Here we look at 10 point defects in crystals that contain silver. For each one the table gives change in volume per atom, substitution energy and gap between filled and empty levels, calculated with r2SCAN+D3(BJ)-ATM using the unnamed plane-wave code.

| crystal | crystal structure | defect | change in volume (%) | substitution energy (eV) | gap between filled and empty levels (eV) |
|---|---|---|---|---|---|
| AlAgO2 | Pna2_1 | P-doped, cell of 32 atoms | 3.52 | 5.07 | 0.30 |
| GaAgO2 | Pna2_1 | Cd-doped, cell of 32 atoms | 1.39 | 3.85 | 0.00 |
| AlAgSeS | R3m | Sb-doped, +3% biaxial strain in the (0001) plane, cell of 28 atoms | 1.14 | 1.17 | 0.00 |
| Ga2CuAgTe2Se2 | C2 | Sb-doped, cell of 40 atoms | −0.11 | 1.12 | 0.00 |
| Cu2AgPS4 | Pmn2_1 | Br-doped, cell of 32 atoms | 2.84 | 0.93 | 0.27 |
| GaAgSe2 | I-42d | Al-doped, cell of 40 atoms | −0.11 | −0.77 | 0.96 |
| In5AgSe4S4 | P-42m | Al-doped, cell of 28 atoms | −1.66 | −0.92 | 0.68 |
| CuAgHgSiSe4 | I-4 | Cd-doped, cell of 32 atoms | −0.15 | −0.94 | 0.28 |
| AlAgS2 | P3m1 | Sc-doped, cell of 36 atoms | 1.48 | −2.06 | 2.27 |
| MgInAg2F7 | Imma | Al-doped, cell of 44 atoms | −2.84 | −4.34 | 1.86 |

Sorting the rows by gap between filled and empty levels reveals a pattern. Crystals whose gap between filled and empty levels is larger tend to have a substitution energy that is lower, though not in every case. P-doped AlAgO2 and Sb-doped Ga2CuAgTe2Se2 go against this tendency. P-doped AlAgO2 has the larger gap between filled and empty levels of the two (0.30 eV and 0.00 eV), but its substitution energy of 5.07 eV is higher than that of Sb-doped Ga2CuAgTe2Se2, which is 1.12 eV.